Elastic constant C44, formation energy, maximum zone-centre phonon frequency without LO shift and density of crystals that contain nickel

We calculated the elastic constant C44, formation energy, maximum zone-centre phonon frequency without LO shift and density of 8 crystals that contain nickel. The method was SevenNet-0. The program was SevenNet. The results are collected in the table below.

```
crystal    structure  C44 (GPa)  formation energy (eV/atom)  max. phonon at Γ, no LO shift (cm⁻¹)  density (g/cm³)
CoNi2       fluorite       13.7                        0.55                                   246             7.51
CoNi4Si10       R-3m       16.7                       -0.40                                   353             4.79
Mn3Co2Ni       P-3m1       26.4                       -0.02                                   212             7.64
NiPtSi         I-4m2       32.7                       -0.61                                   333            10.96
Ni2Cu2N       P4/mmm       37.1                        0.26                                   719             8.04
Ni2Ru3        P4/mmm       48.7                        0.13                                   249            10.94
MnFeNi6       P4/mmm       76.2                       -0.04                                   288             8.61
NiPt          P4/mmm       98.2                       -0.11                                   221            15.74
```

The elastic constant C44 is highest for NiPt. Its value is 98.2 GPa. The elastic constant C44 is lowest for CoNi2. Its value is 13.7 GPa. There is a tendency in the table. Crystals with a higher density generally show a higher elastic constant C44. It holds for most crystals, but not necessarily for all. The trend has exceptions, and NiPtSi and MnFeNi6 are one example. NiPtSi has a higher density than MnFeNi6 (10.96 g/cm³ versus 8.61 g/cm³). Still, the elastic constant C44 of NiPtSi is lower (32.7 GPa versus 76.2 GPa). Let us compare averages. The 3 crystals that contain cobalt have a mean elastic constant C44 of 18.9 GPa. The rest have a mean elastic constant C44 of 58.6 GPa.